What this table holds is the elastic constant C44, Poisson's ratio, lattice parameter a and density of 8 crystals of the Cu3Au type that contain rhodium. None of it is measured: every value comes from MACE-MPA-0 calculations run in MACE 0.3.16.

\begin{tabular}{lrrrr}
\hline
crystal & C44 (GPa) & Poisson's ratio & a (Å) & density (g/cm³) \\
\hline
Rh3Mo & 194.0 & 0.26 & 3.86 & 11.7 \\
TaRh3 & 176.7 & 0.27 & 3.90 & 13.7 \\
VRh3 & 175.9 & 0.26 & 3.82 & 10.7 \\
NbRh3 & 158.1 & 0.28 & 3.91 & 11.1 \\
TiRh3 & 142.5 & 0.28 & 3.86 & 10.3 \\
Co3Rh & 136.0 & 0.27 & 3.63 & 9.7 \\
AuRh3 & 119.3 & 0.31 & 3.91 & 14.0 \\
Al3Rh & 57.8 & 0.35 & 3.86 & 5.3 \\
\hline
\end{tabular}

- In VRh3 0.26, NbRh3 0.28, TaRh3 0.27, one element steps down its group while the rest stay put, and the Poisson's ratio goes up at some steps and down at others.
- If you sort by Poisson's ratio, the elastic constants C44 tend to drop as you go, so a higher Poisson's ratio mostly goes with a lower elastic constant C44.
- The tendency does not hold for every pair. NbRh3 has the higher Poisson's ratio (0.28 against 0.27 for Co3Rh), yet its elastic constant C44 of 158.1 GPa is higher than that of Co3Rh, at 136.0 GPa.